# Table of band gaps for crystals of space group Pna2_1

These are calculated values, not measured ones: band gaps for 6 crystals of space group Pna2_1, computed with HSE06@PBE using GPAW. Before these calculations, the structures had been relaxed with r2SCAN. Unlike the other columns, the mean atomic mass comes from the formula, not from the calculations.

```
crystal  band gap (eV)  mean atomic mass (u)
MgGeN2             4.1                  31.2
MgGeP2             2.1                  39.7
ZnSnN2             1.3                  53.0
MgGeSb2            0.9                  85.1
MgGeAs2            1.5                  61.7
NbSbO4             4.1                  46.4
```

The band gap and the mean atomic mass tend to move in opposite directions in this table. The trend breaks for MgGeAs2 and ZnSnN2. Although MgGeAs2 has the larger band gap of the two (1.5 eV and 1.3 eV), its mean atomic mass is higher, at 61.7 u against 53.0 u. The series MgGeN2 4.1 eV, MgGeP2 2.1 eV, MgGeAs2 1.5 eV, MgGeSb2 0.9 eV changes one element down a group, and the band gap decreases at every step.